### Table of mean nearest-neighbour distance, effective hole mass and effective electron mass for crystals of space group Pmm2

Below are calculated values of mean nearest-neighbour distance, effective hole mass and effective electron mass for 7 crystals of space group Pmm2. All calculations used PBEsol in the unnamed plane-wave code.

| crystal | mean nearest-neighbour distance (Å) | hole mass (mₑ) | electron mass (mₑ) |
|---|---|---|---|
| Al3In3Sb5As | 2.669 | 0.076 | 0.04 |
| AlGa3As3P | 2.422 | 0.152 | 0.07 |
| Hf3SiGe2Sn2O16 | 1.920 | 1.917 | 0.32 |
| HfSnPb2O6 | 2.128 | 0.641 | 0.34 |
| Al3BAsP3 | 2.264 | 0.308 | 0.39 |
| YAlAsP | 2.501 | 0.776 | 0.42 |
| TaPb2BiO6 | 2.080 | 1.370 | 0.54 |

The mean nearest-neighbour distance is largest for Al3In3Sb5As, at 2.669 Å, and smallest for Hf3SiGe2Sn2O16, at 1.920 Å. As a rule, the effective hole mass is smaller for the crystals whose mean nearest-neighbour distance is larger. YAlAsP departs from the tendency relative to Al3BAsP3: a larger mean nearest-neighbour distance (2.501 Å against 2.264 Å) with a larger effective hole mass (0.776 mₑ against 0.308 mₑ).